The table lists the effective electron mass, band gap and effective hole mass of 11 crystals that contain sulfur, calculated with LDA (VWN) in FLEUR MaX-R8.1. The geometries had been relaxed with a different method, rev-vdW-DF2, prior to these calculations.

```
crystal,structure,electron mass (mₑ),band gap (eV),hole mass (mₑ)
Pb2SeS,Amm2,0.132,0.628,0.212
Sr2Pb2SO3,Fmm2,0.316,0.583,0.295
Sn4SeS3,Pm,0.205,0.621,0.344
Ge4SeS3,Pm,0.256,0.896,0.462
Ge2SeS,P2_1/c,0.254,0.795,0.587
Sc2Ge2S5,P-3m1,0.352,0.865,0.605
WS2,P6_3/mmc,0.519,0.920,0.684
MgSnS2,P4mm,0.347,0.593,0.710
MoS2,P6_3/mmc,0.597,0.797,0.765
HfSnS4,P-3m1,0.429,0.778,0.770
HfPtSe2S2,Pm,0.518,0.449,0.778
```

- WS2 had the largest band gap in the table (0.920 eV), and HfPtSe2S2 had the smallest band gap (0.449 eV).
- No clear relation between effective electron mass and band gap was seen in this table.
- The mean band gap was 0.852 eV for the 3 crystals that contain germanium, and 0.671 eV for the rest.
- WS2 and HfPtSe2S2 had nearly the same effective electron mass (0.519 mₑ and 0.518 mₑ), but their band gap differed clearly (0.920 eV against 0.449 eV).